## Volume per atom and density calculated for crystals of space group Pmmm that contain oxygen

The volume per atom and density of 9 crystals of space group Pmmm that contain oxygen, calculated at the PET-OMAD-S level with UPET, are listed in the table. The mean atomic mass column is determined by the formula of each crystal, not by the calculations.

```
crystal     mean atomic mass (u)  volume per atom (Å³)  density (g/cm³)
Ti3GeO8                       29                10.109              4.7
Zr2SiGeO8                     34                10.851              5.2
GeSn3O8                       46                11.520              6.7
HfMoO4F2                      47                15.459              5.1
Zr3HfO8                       48                10.748              7.5
HfNb3O8                       49                11.889              6.8
W2MoTeO12                     49                13.965              5.8
SrSiGePbO6                    49                10.545              7.7
SiGePb2O8                     54                11.569              7.7
```

As a general tendency, crystals whose mean atomic mass is higher also have a higher density. This tendency is not followed by W2MoTeO12 and Zr3HfO8. Although the mean atomic mass of W2MoTeO12 is higher (49 u against 48 u), its density of 5.8 g/cm³ is lower than the 7.5 g/cm³ of Zr3HfO8. The volume per atom of W2MoTeO12, 13.965 Å³, exceeds that of Zr3HfO8, 10.748 Å³, and this is why W2MoTeO12 is the less dense crystal even though its atoms are heavier. No conclusion on whether each of these crystals can be made is drawn from these calculations. Some of them exist only as models.